Below are 6 crystals that contain lead with their effective electron mass and band gap. The values were calculated with revPBE, using SIESTA 5.4.2. The geometries come from a prior relaxation with PBE. The mean atomic masses are taken from the formulas and were not calculated. The band gaps from revPBE are usually smaller than measured band gaps.

```
crystal     structure  electron mass (mₑ)  band gap (eV)  mean atomic mass (u)
CaAl4PbS8        P422               2.916            3.2                 43.69
CdPbSe2           R3m               0.249            1.0                119.39
CdPbS2            R3m               0.743            1.3                 95.93
Cd5PbSe6         P3m1               0.178            1.0                103.59
HfAl2PbO6        Imm2               1.157            3.1                 53.56
CaTiSnPbO6        I-4               0.581            2.4                 50.98
```

The band gap and the mean atomic mass mostly run opposite: where the band gap is larger, the mean atomic mass tends to be lower. Compare HfAl2PbO6 with CaTiSnPbO6: band gap 3.1 eV against 2.4 eV, mean atomic mass 53.56 u against 50.98 u. The band gap of HfAl2PbO6 is larger, and still its mean atomic mass is higher. The mean band gap is 1.1 eV for the 3 crystals that contain cadmium and 2.9 eV for the remainder.